The table lists the band gap and volume per atom of 14 crystals that contain gallium, calculated with optB88-vdW in CP2K.

| crystal | structure | band gap (eV) | volume per atom (Å³) |
|---|---|---|---|
| ScGaO3 | R3c | 3.53 | 11.0 |
| LuGaO3 | R3 | 2.81 | 12.2 |
| Sc2Al3GaN6 | Cm | 1.65 | 9.8 |
| GaInO3 | R3 | 1.28 | 12.0 |
| GaAlN2 | P4/mmm | 0.70 | 9.2 |
| Sc2GaB3N6 | Cm | 0.69 | 10.3 |
| YGa2N3 | Immm | 0.68 | 11.7 |
| GaSe | C2/m | 0.53 | 26.2 |
| LaGa2Pd2 | P4/nmm | 0.00 | 20.2 |
| AlGa3Sb3P | R3m | 0.00 | 27.8 |
| GaBSbN | R3m | 0.00 | 14.9 |
| GaIn3As3P | Pmm2 | 0.00 | 27.7 |
| Ga5SbAsPN2 | Cm | 0.00 | 18.9 |
| Sr2Ti2GaIr4 | C2/m | 0.00 | 21.5 |

The table shows band gap and volume per atom moving in opposite directions: where the band gap is larger, the volume per atom is mostly smaller. The tendency does not hold for LuGaO3 compared with Sc2GaB3N6. Although the band gap of LuGaO3 is larger, 2.81 eV as opposed to 0.69 eV, its volume per atom of 12.2 Å³ is larger than the 10.3 Å³ of Sc2GaB3N6. GaSe and GaBSbN also do not follow the trend. The band gap is larger for GaSe (0.53 eV) than for GaBSbN (0.00 eV), while the volume per atom of GaSe (26.2 Å³) is larger than that of GaBSbN (14.9 Å³). The 3 crystals that contain oxygen have a mean band gap of 2.54 eV, compared with 0.39 eV for the rest.